The Poisson's ratio, longitudinal speed of sound, transverse speed of sound and volume per atom of crystals of three elements from calculation

Using UPET, I obtained the Poisson's ratio, longitudinal speed of sound, transverse speed of sound and volume per atom of 11 crystals of three elements at the PET-OMat-S level. These calculated values are listed in the table.

| crystal | structure | Poisson's ratio | longitudinal speed of sound (km/s) | transverse speed of sound (km/s) | volume per atom (Å³) |
|---|---|---|---|---|---|
| Al4NiAg3 | R3 | 0.45 | 4.254 | 1.337 | 15.69 |
| TaNi2Si | P4mm | 0.41 | 4.774 | 1.863 | 12.84 |
| ScCdSi | P-6m2 | 0.35 | 4.424 | 2.124 | 19.36 |
| Ta8CoNi3 | P422 | 0.34 | 4.492 | 2.192 | 15.60 |
| ScZnNi | Cmcm | 0.31 | 5.241 | 2.765 | 15.59 |
| Zr3WO8 | P1 | 0.30 | 6.832 | 3.623 | 11.96 |
| HfZnN2 | I4_1/amd | 0.29 | 5.547 | 3.040 | 11.60 |
| Ti3Co2Si3 | Cmcm | 0.28 | 7.314 | 4.062 | 13.63 |
| AlFe5Si4 | P4/mmm | 0.26 | 7.760 | 4.407 | 10.69 |
| Mn2Al3Co | P4/mmm | 0.25 | 7.070 | 4.099 | 12.68 |
| Ca3Si5Ge | R3 | 0.24 | 6.120 | 3.575 | 21.79 |

I find the highest Poisson's ratio for Al4NiAg3 (0.45) and the lowest Poisson's ratio for Ca3Si5Ge (0.24). Crystals with a higher transverse speed of sound tend to have a lower Poisson's ratio, although the trend is not strict. An exception is Ti3Co2Si3: its transverse speed of sound of 4.062 km/s is higher than that of Ca3Si5Ge (3.575 km/s), but its Poisson's ratio is higher, 0.28 compared with 0.24.